Calculated values, PBE in VASP: volume per atom and density for 18 crystals of space group P4/nmm, one row per crystal. Mean atomic masses follow from the formulas alone.

```
crystal  volume per atom (Å³)  density (g/cm³)  mean atomic mass (u)
Rb2Sb                   50.45              3.2                    98
KBeBr                   46.79              1.5                    43
CsGaCl                  43.19              3.1                    79
Ba2Be                   40.30              3.9                    95
CsAg2                   33.15              5.8                   116
La2SiF                  31.41              4.3                    81
RbZn2                   31.27              3.8                    72
BiAsS                   26.29              6.7                   105
KNaHCl                  24.27              1.7                    25
Zn2Sb                   21.46              6.5                    84
BiClO                   20.20              7.1                    87
ZrFeOs                  16.14             11.6                   112
ReCl                    16.07             11.5                   111
Zn                      15.95              6.8                    65
InNiF                   14.23              7.5                    64
Ta2C                    13.54             15.3                   125
Ni2F                    11.69              6.5                    45
MgFe3O                  11.35              6.1                    42
```

I get the smallest volume per atom for MgFe3O (11.35 Å³) and the largest volume per atom for Rb2Sb (50.45 Å³). As a rough rule, a larger volume per atom comes with a lower density in these crystals. One exception is ZrFeOs: its volume per atom is larger than that of MgFe3O (16.14 Å³ against 11.35 Å³), yet its density is higher (11.6 g/cm³ against 6.1 g/cm³). For ZrFeOs the mean atomic mass is 112 u, against 42 u for MgFe3O. This is why ZrFeOs is denser, even with its larger volume per atom.